## Defect formation energy, maximum shift of a host atom and outward shift of the neighbours across zinc vacancies

This table lists the defect formation energy, maximum shift of a host atom and outward shift of the neighbours of 19 zinc vacancies. We calculate all values with r2SCAN in VASP 6.6.1.

| crystal | crystal structure | defect | defect formation energy (eV) | max. shift of a host atom (Å) | mean outward shift of neighbours (Å) |
|---|---|---|---|---|---|
| Zn2Ni3O8 | P6_3mc | Zn vacancy (4-fold site), cell of 25 atoms | 5.52 | 0.03 | 0.020 |
| Zn2TeSe | R3m | Zn vacancy (next to 3 Se and 1 Te), cell of 27 atoms | 2.81 | 0.22 | -0.046 |
| ScZnGaO4 | R3m | Zn vacancy, cell of 27 atoms | 6.41 | 0.21 | 0.175 |
| ZnCdSe2 | R3m | Zn vacancy, cell of 27 atoms | 3.69 | 0.21 | -0.030 |
| Zn2SnO4 | spinel | Zn vacancy, cell of 27 atoms | 6.36 | 0.26 | 0.166 |
| TiZn | CsCl type | Zn vacancy, cell of 31 atoms | 2.02 | 0.12 | -0.119 |
| ZnHgSe2 | R3m | Zn vacancy, cell of 27 atoms | 3.06 | 0.25 | -0.059 |
| ZnCd3S4 | P-43m | Zn vacancy, cell of 31 atoms | 4.81 | 0.05 | 0.000 |
| MgZnTe2 | R3m | Zn vacancy (site 1 of 2), cell of 31 atoms | 2.89 | 0.14 | -0.025 |
| ZnAl2S4 | spinel | Zn vacancy, cell of 27 atoms | 4.25 | 0.03 | 0.031 |
| Mg3ZnO4 | Cmmm | Zn vacancy, cell of 31 atoms | 5.83 | 0.11 | 0.107 |
| ZnGeN2 | R-3m | Zn vacancy, cell of 27 atoms | 2.61 | 0.09 | 0.084 |
| ZnSiO3 | R32 | Zn vacancy, cell of 39 atoms | 5.05 | 0.37 | 0.072 |
| BaZnAsF | P4/nmm | Zn vacancy, cell of 31 atoms | 1.92 | 0.10 | -0.006 |
| Zn2SeS | R3m | Zn vacancy (next to 1 S and 3 Se), cell of 27 atoms | 3.83 | 0.16 | -0.128 |
| MgZn4CdO6 | P3m1 | Zn vacancy (site 3 of 4), cell of 35 atoms | 5.79 | 0.35 | 0.325 |
| ZnSnN2 | R3m | Zn vacancy, cell of 27 atoms | 4.62 | 0.23 | 0.183 |
| Zn2In2S5 | – | Zn vacancy (site 2 of 2), sheet, cell of 35 atoms | 1.07 | 0.34 | -0.077 |
| ZnGeP2 | P-4m2 | Zn vacancy, cell of 31 atoms | 3.03 | 0.22 | -0.191 |

The maximum shift of a host atom and the defect formation energy show no clear relation in this table.